For 6 films with (111) faces I ran r2SCAN calculations in the unnamed plane-wave code. The table shows the resulting maximum atomic spin moment and work function. The crystal structures come from a prior PBE relaxation.

```
crystal,crystal structure,film,max. spin moment of an atom (μB),work function (eV)
FeNi6Pt(111),–,"8 Å, Fe at the surface",3.339,5.10
MnPt3(111),Cu3Au type,11.3 Å,4.265,5.15
GaFe3(111),Cu3Au type,6.3 Å,2.859,4.76
Ni3Pt(111),–,"8 Å, Pt at the surface",0.970,4.83
Fe3Ge(111),Cu3Au type,6.3 Å,2.813,4.66
MnNi6Pt(111),–,"8 Å, Mn at the surface",3.937,5.00
```

Of all the entries, MnPt3(111) comes out with the largest maximum atomic spin moment (4.265 μB), while the smallest maximum atomic spin moment belongs to Ni3Pt(111) (0.970 μB). The maximum atomic spin moment and the work function follow each other fairly well: a larger maximum atomic spin moment mostly means a larger work function, with some exceptions. It doesn't hold for every pair. For GaFe3(111) I get a maximum atomic spin moment of 2.859 μB and a work function of 4.76 eV, for Ni3Pt(111) a maximum atomic spin moment of 0.970 μB and a work function of 4.83 eV, so GaFe3(111) has the larger maximum atomic spin moment but its work function is smaller.